Listed below are 13 crystals of three elements together with their density, band gap and volume per atom, as calculated in VASP at the r2SCAN+D3(BJ) level.

| crystal | structure | density (g/cm³) | band gap (eV) | volume per atom (Å³) |
|---|---|---|---|---|
| Bi2TeS2 | I4_1md | 6.2 | 1.40 | 32.57 |
| Ca2AuP | Heusler | 5.8 | 0.55 | 22.15 |
| Bi4TeSe | P-3m1 | 8.9 | 0.00 | 32.47 |
| InB5N6 | P-6m2 | 3.1 | 0.00 | 11.23 |
| CdSe4S | Pmn2_1 | 4.0 | 0.86 | 31.83 |
| AlInAs2 | Pmn2_1 | 4.8 | 1.22 | 25.11 |
| LiHgP | half-Heusler | 7.1 | 0.00 | 18.61 |
| NbSbSe4 | C2/m | 5.7 | 0.00 | 25.76 |
| NbWS4 | Cm | 6.1 | 0.00 | 18.49 |
| BiSeI | Pnma | 6.9 | 1.85 | 33.18 |
| ScB7N8 | P-6m2 | 2.5 | 0.00 | 9.85 |
| NbMo3S8 | P-6m2 | 4.8 | 0.00 | 18.20 |
| W2Se3S | R3m | 8.8 | 1.12 | 19.94 |

- The band gap and the volume per atom tend to rise together: a larger band gap mostly goes with a larger volume per atom.
- The trend does not hold for W2Se3S and Bi4TeSe. Although the band gap of W2Se3S is larger (1.12 eV against 0.00 eV), its volume per atom of 19.94 Å³ is smaller than the 32.47 Å³ of Bi4TeSe.
- Of the crystals listed, BiSeI has the largest volume per atom (33.18 Å³) and ScB7N8 the smallest (9.85 Å³).